Calculated values of lattice parameter a, band gap and density for crystals of space group R-3m that contain tellurium

The table below gives the lattice parameter a, band gap and density for 11 crystals of space group R-3m that contain tellurium. All values were obtained from SCAN calculations carried out in VASP 6.6.1.

```
crystal     a (Å)  band gap (eV)  density (g/cm³)
ScAuTe2    4.2688            0.4             6.38
SnPbTe2    4.5395            0.4             7.29
ScInTe2    4.2409            0.0             5.58
Sc2GeTe    4.0045            0.0             5.17
Pb8TeSeS6  4.2676            0.6             7.75
Ge2TeSe    4.0895            0.2             6.06
InBiTe2    4.5313            0.0             7.26
Sn2TeSe    4.3685            0.0             6.27
Pb2TeS     4.3983            0.8             7.93
Sn2TeS     4.3001            0.0             5.90
Sc2TeSe    3.9994            0.0             5.39
```

In general, the lattice parameter a increases with the density, so that a higher density mostly goes along with a larger lattice parameter a. This trend is not without exceptions. Pb8TeSeS6 has a higher density than Sn2TeSe (7.75 g/cm³ against 6.27 g/cm³), yet its lattice parameter a is smaller (4.2676 Å against 4.3685 Å). Separating the 4 crystals that contain scandium from the rest gives mean values of the lattice parameter a of 4.1284 Å and 4.3564 Å, respectively. Of all entries, the lattice parameter a is largest for SnPbTe2, at 4.5395 Å, and smallest for Sc2TeSe, at 3.9994 Å.